This table gives the band gap and surface energy of 10 films with (11-20) faces that contain arsenic, as obtained from PBE calculations carried out in VASP.

| crystal | crystal structure | film | band gap (eV) | surface energy (J/m²) |
|---|---|---|---|---|
| CaCdAsCl(11-20) | P-6m2 | 9.3 Å | 1.51 | 0.166 |
| GaAs(11-20) | wurtzite | 4.1 Å | 1.78 | 0.403 |
| Ga2InSbAs2(11-20) | P3m1 | 10.7 Å | 0.66 | 0.432 |
| In4CdAs4S(11-20) | R3m | 6.5 Å | 0.74 | 0.446 |
| Al3GaSb3As(11-20) | R3m | 8.6 Å | 0.83 | 0.498 |
| As(11-20) | R-3m | 9.5 Å | 0.00 | 0.598 |
| CaAl2GaAs(11-20) | P3m1 | 4.2 Å | 0.65 | 0.640 |
| B2SbAs(11-20) | R3m | 3.6 Å | 1.06 | 0.846 |
| LuYBiAs(11-20) | R3m | 8.4 Å | 0.00 | 1.019 |
| CoNiAs2(11-20) | P-3m1 | 5.4 Å | 0.00 | 1.137 |

Looking down the table, one sees that the surface energy mostly runs opposite to the band gap: crystals with a larger band gap usually have a lower surface energy. B2SbAs(11-20) is an exception to this trend: its band gap is larger than that of Ga2InSbAs2(11-20) (1.06 eV against 0.66 eV), yet its surface energy is higher (0.846 J/m² against 0.432 J/m²).